**Crystals of three elements: calculated minimum direct gaps**

Here are the minimum direct gaps I calculated for 14 crystals of three elements, using LDA+U as implemented in SIESTA. Before these calculations, the structures were relaxed with PBEsol. The mean atomic mass in the table is not a result of the calculations but follows directly from the formula.

<table>
<tr><th>crystal</th><th>structure</th><th>mean atomic mass (u)</th><th>minimum direct gap (eV)</th></tr>
<tr><td>TaNbO5</td><td>I4mm</td><td>51</td><td>1.1</td></tr>
<tr><td>TaVO5</td><td>P2_1/m</td><td>45</td><td>1.9</td></tr>
<tr><td>TaSbO5</td><td>I4mm</td><td>55</td><td>1.9</td></tr>
<tr><td>Hf3SnO8</td><td>Amm2</td><td>65</td><td>2.9</td></tr>
<tr><td>YVO4</td><td>I4_1/amd</td><td>34</td><td>3.0</td></tr>
<tr><td>ZrGeO4</td><td>P2/c</td><td>38</td><td>3.3</td></tr>
<tr><td>ZrSiO4</td><td>P2/c</td><td>31</td><td>3.7</td></tr>
<tr><td>MgTiO3</td><td>R-3</td><td>24</td><td>3.9</td></tr>
<tr><td>Ti2SiO6</td><td>C222</td><td>24</td><td>3.9</td></tr>
<tr><td>ZrHf3O8</td><td>Amm2</td><td>63</td><td>4.4</td></tr>
<tr><td>TiSi2O6</td><td>C222</td><td>22</td><td>4.5</td></tr>
<tr><td>ZrSi2O6</td><td>C222</td><td>27</td><td>5.2</td></tr>
<tr><td>MgSiO3</td><td>R32</td><td>20</td><td>5.3</td></tr>
<tr><td>SiC2O6</td><td>C222</td><td>16</td><td>6.4</td></tr>
</table>

The minimum direct gap ranges from 1.1 eV for TaNbO5 up to 6.4 eV for SiC2O6. The minimum direct gap and the mean atomic mass broadly run against each other here, so that a larger minimum direct gap usually comes with a lower mean atomic mass. Not every pair fits, though. ZrHf3O8 has a minimum direct gap of 4.4 eV and YVO4 one of 3.0 eV, so ZrHf3O8 is the one with the larger minimum direct gap, and still its mean atomic mass of 63 u is higher than the 34 u of YVO4.